### Computed density, minimum direct gap and lattice parameter a of crystals of space group P4/nmm that contain fluorine

For 6 crystals of space group P4/nmm that contain fluorine, we calculated the density, minimum direct gap and lattice parameter a with AM05, using SIESTA. The results are given below. The column of mean atomic mass is determined by the formula, not by the calculations.

```
crystal,density (g/cm³),mean atomic mass (u),minimum direct gap (eV),a (Å)
CaClF,3.06,31.5,5.8,3.8845
SrZnNF,5.47,46.5,1.4,3.6644
SnClF,4.92,57.7,2.8,4.0179
BaClF,4.53,63.9,5.8,4.4080
PbClF,7.11,87.2,3.4,4.1167
BaIF,5.41,94.4,4.2,4.6380
```

BaIF has the largest lattice parameter a in the table, and SrZnNF has the smallest lattice parameter a. Crystals with a higher mean atomic mass tend to have a larger lattice parameter a as well. The trend does not hold for SrZnNF and CaClF. Although the mean atomic mass of SrZnNF is higher (46.5 u compared with 31.5 u), its lattice parameter a is smaller, at 3.6644 Å against 3.8845 Å.